# Computed maximum zone-centre phonon frequency without LO shift, longitudinal speed of sound and elastic constant C12, crystals of space group Im-3m

For each of 12 crystals of space group Im-3m, the file records the maximum zone-centre phonon frequency without LO shift, longitudinal speed of sound and elastic constant C12 as calculated with SevenNet-0 using SevenNet.

```
crystal      max. phonon at Γ, no LO shift (cm⁻¹)  longitudinal speed of sound (km/s)  C12 (GPa)
Ba4ZrSn3O12                                 725.6                                6.18       85.3
Ba4HfSn3O12                                 713.7                                5.97       85.4
Nb4Co7Ge6                                   266.7                                5.62      155.0
Ba4Sn3PbO12                                 707.7                                5.60       70.7
FeMo7                                       159.4                                5.26      216.5
AgMo7                                       194.6                                5.09      197.3
Ta3NbAl12                                   311.5                                4.88      115.8
Hf3NbAl12                                   292.5                                4.84      100.0
Al7Pt3                                      365.8                                4.42       97.5
W3Sb7                                       169.8                                3.95      105.2
V3Sb7                                       152.2                                3.61       57.9
In4Pt                                       172.8                                3.07       63.0
```

On the whole, maximum zone-centre phonon frequency without LO shift and longitudinal speed of sound rise together: where the maximum zone-centre phonon frequency without LO shift is higher, the longitudinal speed of sound tends to be higher as well. The trend does not hold for Al7Pt3 and FeMo7. Although Al7Pt3 has the higher maximum zone-centre phonon frequency without LO shift of the two (365.8 cm⁻¹ versus 159.4 cm⁻¹), its longitudinal speed of sound of 4.42 km/s is lower than that of FeMo7 (5.26 km/s). The same holds for Ta3NbAl12 compared with Nb4Co7Ge6: although the maximum zone-centre phonon frequency without LO shift of Ta3NbAl12 (311.5 cm⁻¹) is higher than that of Nb4Co7Ge6 (266.7 cm⁻¹), the longitudinal speed of sound of Ta3NbAl12 is lower, at 4.88 km/s against 5.62 km/s. Taking only the 3 crystals that contain barium, the mean longitudinal speed of sound comes to 5.92 km/s. The other crystals give a mean of 4.53 km/s.